The table lists the band gap and volume per atom of 8 crystals of space group P4/mmm that contain bromine, calculated with PBEsol in Quantum ESPRESSO 7.5. The column for mean atomic mass comes from the formula, not from the calculations.

| crystal | band gap (eV) | volume per atom (Å³) | mean atomic mass (u) |
|---|---|---|---|
| CsRbPb2Br6 | 1.4 | 40.28 | 111 |
| CsNaPb2Br6 | 1.5 | 40.19 | 105 |
| Cs2LiAsBr6 | 0.0 | 31.33 | 83 |
| RbNaBr2 | 3.7 | 34.37 | 67 |
| KLiBr2 | 3.9 | 28.77 | 51 |
| SrLi4Se2Br2 | 2.6 | 24.93 | 48 |
| NaLiBr2 | 4.4 | 23.25 | 47 |
| Li6BrClO2 | 4.5 | 11.77 | 19 |

CsRbPb2Br6 has the largest volume per atom in the table, 40.28 Å³, and Li6BrClO2 has the smallest volume per atom, 11.77 Å³. Compared pair by pair, the crystal whose mean atomic mass is higher usually has the larger volume per atom too. Cs2LiAsBr6 and RbNaBr2 run counter to this tendency. The mean atomic mass of Cs2LiAsBr6 (83 u) exceeds that of RbNaBr2 (67 u), whereas the volume per atom of Cs2LiAsBr6 (31.33 Å³) is smaller than that of RbNaBr2 (34.37 Å³). The 5 crystals that contain lithium have a mean volume per atom of 24.01 Å³, the others a mean of 38.28 Å³. Measured band gaps are usually larger than those calculated with PBEsol. Keep in mind that such calculations do not show whether a crystal can be made. Some of the crystals listed exist only on paper.